Calculated lattice parameter b, lattice parameter c and mean nearest-neighbour distance for crystals of space group Pbam that contain oxygen

This page collects calculated lattice parameter b, lattice parameter c and mean nearest-neighbour distance for 10 crystals of space group Pbam that contain oxygen. The calculations used PET-OMat-S in UPET 0.3.1.

```
crystal,b (Å),c (Å),mean nearest-neighbour distance (Å)
Nb2O5,12.1671,3.632,1.872
Ta2O5,11.9703,3.642,1.872
V2O5,11.8002,3.326,1.724
KCO2,11.0834,3.502,1.670
Ca2Cr2O5,10.3398,3.955,2.038
Sr2PbO4,10.2540,3.558,2.316
Pb3O4,10.1356,3.501,2.261
Cd2SnO4,10.1321,3.250,2.162
Mg2SnO4,9.9531,3.110,2.056
Ca2SnO4,9.8351,3.308,2.183
```

Crystals with a larger lattice parameter b mostly have a larger lattice parameter c as well. Compare V2O5 (lattice parameter b 11.8002 Å, lattice parameter c 3.326 Å) with Sr2PbO4 (lattice parameter b 10.2540 Å, lattice parameter c 3.558 Å). Here the crystal with the larger lattice parameter b has the smaller lattice parameter c. The comparison of Nb2O5 with Ca2Cr2O5 gives one more exception. Here Nb2O5 has the larger lattice parameter b of the two, at 12.1671 Å compared with 10.3398 Å. But Nb2O5 has a smaller lattice parameter c, at 3.632 Å compared with 3.955 Å for Ca2Cr2O5.